### Table of effective electron masses for a set of crystals that contain cadmium

The table below lists the effective electron masses of 8 crystals that contain cadmium, as calculated with mBJ in VASP 6.6.1. All calculations start from structures that had previously been relaxed with PBEsol. The mean atomic mass is included for reference. It is obtained from the formula and does not depend on the calculations.

| crystal | structure | electron mass (mₑ) | mean atomic mass (u) |
|---|---|---|---|
| Cd4TeS3 | Cm | 0.225 | 84.2 |
| Zn2CdSe2S | I-4m2 | 0.208 | 72.2 |
| KCdP | P4/nmm | 0.325 | 60.8 |
| AlGaCdS4 | I-4 | 0.319 | 48.2 |
| CdSnH2O4 | Pm | 0.365 | 37.1 |
| Mg3Zn4CdO8 | R-3m | 0.339 | 35.9 |
| CdGeH2O4 | Pm | 0.372 | 31.4 |
| CdSiH2O4 | Pm | 0.411 | 25.8 |

A higher mean atomic mass is, for the most part, accompanied by a smaller effective electron mass. This does not hold for Cd4TeS3 and Zn2CdSe2S. The mean atomic mass is 84.2 u for Cd4TeS3 and 72.2 u for Zn2CdSe2S, while the effective electron mass is 0.225 mₑ and 0.208 mₑ, so the effective electron mass of Cd4TeS3 is larger.